Electron affinity and surface energy across films with (010) faces

What follows are the calculated electron affinity and surface energy of 10 films with (010) faces. The method was r2SCAN+D3(BJ), and the program was the unnamed code.

```
crystal         crystal structure    film  electron affinity (eV)  surface energy (J/m²)
BaSe2(010)                   C2/c   4.8 Å                   3.835                  0.544
AlGaInAs3(010)               Imm2  10.4 Å                   4.157                  0.846
Nb2O5(010)                   Pmmn  12.9 Å                   4.344                  0.934
YTaO4(010)                   P2/c  11.1 Å                   3.177                  1.016
ScTaO4(010)                  P2/c  11.3 Å                   2.782                  1.246
YGaIn2N4(010)                  Cm   3.6 Å                   2.516                  1.303
Zn2SiO4(010)                 Pbam  14.0 Å                   3.157                  1.426
NbAlO4(010)                  Pbcn  11.3 Å                   3.923                  1.433
SiGeO4(010)                  Cmmm  15.3 Å                   4.890                  1.546
Lu3InN4(010)                 C2/m   5.0 Å                   3.295                  2.967
```

Of all the crystals here, Lu3InN4(010) has the highest surface energy, at 2.967 J/m². BaSe2(010) has the lowest, at 0.544 J/m². Knowing the surface energy of a crystal here says little about its electron affinity.